**Computed values for crystals of space group P-6m2: density and volume per atom**

Calculations with PBE in VASP 6.6.1 give the density and volume per atom of the 13 crystals of space group P-6m2 listed in the table below. The mean atomic mass needs no calculation of this kind, since the formula determines it. PBE usually gives volumes slightly larger than measured, and so densities slightly too low.

| crystal | density (g/cm³) | mean atomic mass (u) | volume per atom (Å³) |
|---|---|---|---|
| Y3Si2F | 4.05 | 57.0 | 23.36 |
| Bi2S3 | 6.25 | 102.8 | 27.33 |
| Si2Sn5 | 3.74 | 92.8 | 41.22 |
| LaBe2 | 3.41 | 52.3 | 25.45 |
| Zn3F | 6.34 | 53.8 | 14.09 |
| Ta3N | 11.83 | 139.2 | 19.54 |
| ZrNbSe3 | 5.53 | 84.2 | 25.31 |
| CuSbSe4 | 6.01 | 83.5 | 23.07 |
| Ta3N2 | 14.69 | 114.2 | 12.91 |
| Hf5F | 12.65 | 151.9 | 19.94 |
| FePt5 | 18.85 | 171.9 | 15.14 |
| Lu3F2 | 9.40 | 112.6 | 19.89 |
| Zn | 6.70 | 65.4 | 16.21 |

Of all the crystals in the table, Si2Sn5 has the largest volume per atom, 41.22 Å³, and Ta3N2 the smallest, 12.91 Å³. Crystals with a larger volume per atom tend to have a lower density, though the rule is not without exceptions. The tendency does not hold for Hf5F and Zn3F. Here the crystal with the larger volume per atom, Hf5F (19.94 Å³ against 14.09 Å³), has the higher density: 12.65 g/cm³ against 6.34 g/cm³. The atoms of Hf5F take up more room than those of Zn3F, yet Hf5F is denser. The explanation is that its atoms are heavier on average, at 151.9 u against 53.8 u, and since density is mean atomic mass over volume per atom, the mass wins. Bi2S3 and Y3Si2F also do not follow the tendency. With 27.33 Å³, the volume per atom of Bi2S3 is larger than the 23.36 Å³ of Y3Si2F, while the density of Bi2S3, 6.25 g/cm³, is higher than that of Y3Si2F, 4.05 g/cm³. One might expect Bi2S3, with its larger volume per atom, to be the less dense crystal. It is the denser one because its mean atomic mass is 102.8 u, against 57.0 u for Y3Si2F, and density is this mass divided by the volume per atom.